For 10 crystals of space group P6/mmm that contain silicon, the table gives the maximum atomic spin moment, lattice parameter a and formation energy. The calculations used PBEsol as implemented in VASP 6.6.1. The mean atomic mass needs no calculation. It follows from the formula.

| crystal | max. spin moment of an atom (μB) | a (Å) | mean atomic mass (u) | formation energy (eV/atom) |
|---|---|---|---|---|
| TiCo6Si6 | 0.2 | 4.80 | 44 | -0.6691 |
| NaRu3Si2 | 0.5 | 5.47 | 64 | -0.0240 |
| AgRu3Si2 | 0.6 | 5.37 | 78 | 0.1419 |
| FeSi | 1.1 | 4.79 | 42 | -0.4114 |
| NbFe6Si6 | 1.2 | 4.80 | 46 | -0.5468 |
| LaFe3Si2 | 1.2 | 5.26 | 60 | -0.4808 |
| PrNi2Si3 | 1.8 | 5.10 | 57 | -0.7103 |
| SmRu3Si2 | 5.3 | 5.56 | 85 | -0.5750 |
| SmNi2Si3 | 5.3 | 5.11 | 59 | -0.6777 |
| GdNi2Si3 | 6.7 | 5.07 | 60 | -0.7206 |

The maximum atomic spin moment is largest for GdNi2Si3 and smallest for TiCo6Si6. There is a tendency for the maximum atomic spin moment to decrease as the formation energy increases. For FeSi and TiCo6Si6 the order is not as expected. FeSi has a higher formation energy (-0.4114 eV/atom against -0.6691 eV/atom) and a larger maximum atomic spin moment (1.1 μB against 0.2 μB).